### Overview of longitudinal speed of sound and mean nearest-neighbour distance in crystals of space group Im-3m

Here you will find 14 crystals of space group Im-3m together with their longitudinal speed of sound and mean nearest-neighbour distance. Every value comes from a PET-OMAD-S calculation run in UPET.

```
crystal,longitudinal speed of sound (km/s),mean nearest-neighbour distance (Å)
Sr3CaPb12,2.463,3.4496
SrCa3Pb12,2.481,3.4240
InSb7,3.284,3.2288
Y3ScAg4,3.941,3.0612
Y4CuIr3,3.946,2.9365
LiSc3Pd4,4.430,2.7761
Sc4Cu3Ru,5.256,2.7675
Mg4AuRh3,4.736,2.6962
AlRu4Ge3,5.769,2.5843
Al4Ru3Os,6.083,2.5800
Ti4Fe3Re,5.963,2.5707
Al4NiOs3,5.575,2.5700
Ti4Be3Ru,6.648,2.5664
Ru3OsSi4,6.393,2.5254
```

The longitudinal speed of sound spans from 2.463 km/s for Sr3CaPb12 up to 6.648 km/s for Ti4Be3Ru. On the whole, longitudinal speed of sound and mean nearest-neighbour distance move in opposite directions here: a higher longitudinal speed of sound usually comes with a smaller mean nearest-neighbour distance. An example that goes the other way: the longitudinal speed of sound of Al4Ru3Os (6.083 km/s) is higher than that of Al4NiOs3 (5.575 km/s), and still Al4Ru3Os has a larger mean nearest-neighbour distance, 2.5800 Å compared with 2.5700 Å.